Mean nearest-neighbour distance and surface energy for a set of films that contain magnesium

The values in the table come from PET-OMat-S calculations in UPET and give the mean nearest-neighbour distance and surface energy of 8 films that contain magnesium.

| crystal | crystal structure | film | mean nearest-neighbour distance (Å) | surface energy (J/m²) |
|---|---|---|---|---|
| MgZr3(111) | Cu3Au type | 10.2 Å | 3.05 | 1.4 |
| MgZr(11-20) | R-3m | 9.1 Å | 2.98 | 1.2 |
| MgTi(110) | CsCl type | 14.1 Å | 2.86 | 1.0 |
| CaMgGe(110) | half-Heusler | 4.8 Å | 2.80 | 0.6 |
| EuMg2Bi2(0001) | P-3m1 | 7.6 Å | 2.97 | 0.4 |
| Mg4TeS3(11-20) | P3m1 | 8.3 Å | 2.45 | 0.4 |
| MgZn3CdS5(11-20) | R3m | 3.9 Å | 2.30 | 0.3 |
| MgCd4Se5(11-20) | R3m | 4.4 Å | 2.58 | 0.2 |

MgZr3(111) has the largest mean nearest-neighbour distance in the table, 3.05 Å, and MgZn3CdS5(11-20) has the smallest, 2.30 Å. The surface energy and the mean nearest-neighbour distance largely go together: a higher surface energy usually comes with a larger mean nearest-neighbour distance. The tendency does not hold for CaMgGe(110) and EuMg2Bi2(0001). With 0.6 J/m² against 0.4 J/m², CaMgGe(110) has the higher surface energy, yet its mean nearest-neighbour distance is smaller: 2.80 Å against 2.97 Å.